**Maximum atomic spin moment and maximum gap near the Fermi level of nitrogen interstitials**

Below, the table shows the maximum atomic spin moment and maximum gap near the Fermi level of 6 nitrogen interstitials, as we calculate them with PBE in VASP. We first relax all structures with PBEsol and then carry out the calculations on them.

<table>
<tr><th>crystal</th><th>crystal structure</th><th>defect</th><th>max. spin moment of an atom (μB)</th><th>max. gap near the Fermi level (eV)</th></tr>
<tr><td>Si2GeN4</td><td>P2_1/m</td><td>N interstitial, cell of 29 atoms</td><td>0.544</td><td>1.593</td></tr>
<tr><td>BC2N</td><td>P222_1</td><td>N interstitial, −0.8% biaxial strain in the (010) plane, cell of 65 atoms</td><td>0.434</td><td>1.047</td></tr>
<tr><td>Si3Ge3N8</td><td>R3</td><td>N interstitial, cell of 29 atoms</td><td>0.303</td><td>0.936</td></tr>
<tr><td>Si5GeN8</td><td>R-3m</td><td>N interstitial, cell of 29 atoms</td><td>0.449</td><td>0.552</td></tr>
<tr><td>Ge3N4</td><td>P6_3/m</td><td>N interstitial, cell of 29 atoms</td><td>0.311</td><td>0.410</td></tr>
<tr><td>ScAlN2</td><td>P4/mmm</td><td>N interstitial, cell of 33 atoms</td><td>0.179</td><td>0.335</td></tr>
</table>

As a rule, the table shows a larger maximum gap near the Fermi level for crystals whose maximum atomic spin moment is larger. Compared with the N interstitial in BC2N, the N interstitial in Si5GeN8 goes against the trend. It has a larger maximum atomic spin moment, 0.449 μB instead of 0.434 μB, and still its maximum gap near the Fermi level of 0.552 eV is smaller than the 1.047 eV of the N interstitial in BC2N. If we split the table, the 3 crystals that contain silicon reach a mean maximum gap near the Fermi level of 1.027 eV, and the rest reach 0.597 eV. Of all the crystals here, the N interstitial in Si2GeN4 shows the largest maximum gap near the Fermi level, at 1.593 eV, while the N interstitial in ScAlN2 shows the smallest maximum gap near the Fermi level, at 0.335 eV.